I computed the density of states near the Fermi level, mean nearest-neighbour distance and density of 14 crystals that contain palladium at the r2SCAN+rVV10 level with VASP, and the table below summarizes the values. The mean atomic mass follows from the formula alone and is not a result of the calculations.

| crystal | structure | DOS within 0.2 eV of the Fermi level (states/eV per atom) | mean nearest-neighbour distance (Å) | density (g/cm³) | mean atomic mass (u) |
|---|---|---|---|---|---|
| TaNbPdSe6 | Cm | 0.1 | 2.530 | 7.06 | 94.90 |
| PdSe | P4_2/mmc | 0.3 | 2.441 | 7.13 | 92.70 |
| AlPd3Bi2I2 | I-4m2 | 0.3 | 2.841 | 8.45 | 127.25 |
| Ag2PdSn | Pm | 0.3 | 2.822 | 10.45 | 110.22 |
| Cu3Pd | Cu3Au type | 0.3 | 2.592 | 10.01 | 74.26 |
| Mg4Pd | Ccce | 0.4 | 2.626 | 3.13 | 40.73 |
| SrPd2 | cubic Laves | 0.4 | 2.928 | 8.31 | 100.15 |
| PdSe2 | CdI2 type | 0.4 | 2.526 | 7.34 | 88.12 |
| Zr3Ni2PdSi3 | P3m1 | 0.5 | 2.474 | 6.21 | 64.64 |
| InAuPdSn | F-43m | 0.5 | 2.950 | 11.28 | 134.23 |
| ScPd3 | Cu3Au type | 0.6 | 2.804 | 9.69 | 91.05 |
| Zr2Pd | I4/mmm | 0.6 | 2.892 | 8.06 | 96.29 |
| MnPd3 | Cu3Au type | 0.8 | 2.750 | 10.56 | 93.55 |
| Fe3Pd | Cu3Au type | 1.0 | 2.631 | 8.83 | 68.49 |

I obtain the largest mean nearest-neighbour distance for InAuPdSn, with 2.950 Å, and the smallest for PdSe, with 2.441 Å. There is a general tendency for the mean nearest-neighbour distance to be larger when the mean atomic mass is higher. The tendency does not hold for PdSe and Mg4Pd. The mean atomic mass of PdSe is higher (92.70 u, against 40.73 u for Mg4Pd). Its mean nearest-neighbour distance is smaller (2.441 Å, against 2.626 Å). I should add that these results say nothing about whether each crystal can actually be made. Some have not been made and exist only on paper.